Calculated change in volume per atom, distance to the site's neighbours and substitution energy of point defects in crystals that contain nickel

In what follows, 18 point defects in crystals that contain nickel are compared by their change in volume per atom, distance to the site's neighbours and substitution energy, all calculated with PET-MAD-S 1.6 in UPET 0.3.1.

```
crystal     crystal structure                      defect  change in volume (%)  mean distance to neighbours (Å)  substitution energy (eV)
SrNiCuAs2               I-4m2  Ge-doped, cell of 25 atoms                -0.425                             2.38                       0.5
YNi2Si2                I4/mmm  Al-doped, cell of 25 atoms                 0.994                             2.39                       0.8
Al6Ni2CuPt               P3m1  Si-doped, cell of 30 atoms                -0.776                             2.41                       0.5
HfNi2Si2               I4/mmm  Sn-doped, cell of 25 atoms                 3.662                             2.45                       2.2
NiPtAs4                P2_1/c  Ge-doped, cell of 24 atoms                -0.068                             2.47                       0.4
NiRuSi4                P4/mmm  Pd-doped, cell of 24 atoms                 0.768                             2.48                       0.4
Ni3IrSi4                   Pm  As-doped, cell of 32 atoms                 0.853                             2.50                       0.6
NiSi2                fluorite  Bi-doped, cell of 24 atoms                 6.667                             2.51                       3.5
NiBi                NiAs type  As-doped, cell of 32 atoms                -1.699                             2.51                      -0.3
Co3NiSi3Ge                 R3  Cu-doped, cell of 32 atoms                -0.316                             2.54                      -0.1
Be4NiSi                 F-43m  As-doped, cell of 48 atoms                 1.566                             2.55                       1.4
Ni2CuSn                  Amm2  Ga-doped, cell of 32 atoms                -1.463                             2.58                      -0.4
AlNi                CsCl type  Hg-doped, cell of 32 atoms                 2.035                             2.60                       2.1
ZnAl4Ni                  I422  Cd-doped, cell of 24 atoms                 2.908                             2.63                       1.5
Ni3Sn                P6_3/mmc  Pb-doped, cell of 24 atoms                 1.259                             2.68                       1.3
Ti2NiPtSi2             Pmn2_1  Ag-doped, cell of 24 atoms                 0.672                             2.74                       2.6
TiNiSi2                  Pmmm  In-doped, cell of 32 atoms                 2.574                             2.76                       1.1
CaNi2             cubic Laves  Hf-doped, cell of 24 atoms                -1.451                             2.91                      -0.9
```

Where the substitution energy is higher, the change in volume per atom is usually larger too. One exception is Ag-doped Ti2NiPtSi2: its substitution energy is higher than that of In-doped TiNiSi2 (2.6 eV against 1.1 eV), yet its change in volume per atom, 0.672 %, is smaller than that of In-doped TiNiSi2, 2.574 %. Averaged over the 3 crystals that contain copper, the change in volume per atom comes to -0.888 %, while the others average 1.362 %. Defect energies refer to neutral defects, with atoms exchanged with the pure elements.